The following 7 crystals that contain selenium are listed with their band gap and Grüneisen parameter, as calculated in VASP with r2SCAN.

| crystal | structure | band gap (eV) | Grüneisen parameter at 300 K |
|---|---|---|---|
| Cu3AsSe4 | P-43m | 0.0 | 1.1 |
| Cd2TeSe | I-42d | 1.0 | 0.5 |
| SiSe2 | I-42d | 2.9 | 0.5 |
| GaInCu2Se4 | I-4 | 0.3 | 1.0 |
| Cu3PSe4 | P-43m | 0.0 | 1.3 |
| MgSe | R3m | 3.4 | 0.6 |
| InSe | Pnnm | 1.2 | 0.2 |

Of the crystals listed, Cu3PSe4 has the largest Grüneisen parameter and InSe the smallest. In most cases, the larger the Grüneisen parameter, the smaller the band gap. MgSe and InSe depart from this. The Grüneisen parameter of MgSe is larger (0.6 against 0.2), but its band gap is larger (3.4 eV against 1.2 eV). Of the crystals listed, 3 contain copper. Their mean Grüneisen parameter is 1.1, against 0.5 for the others.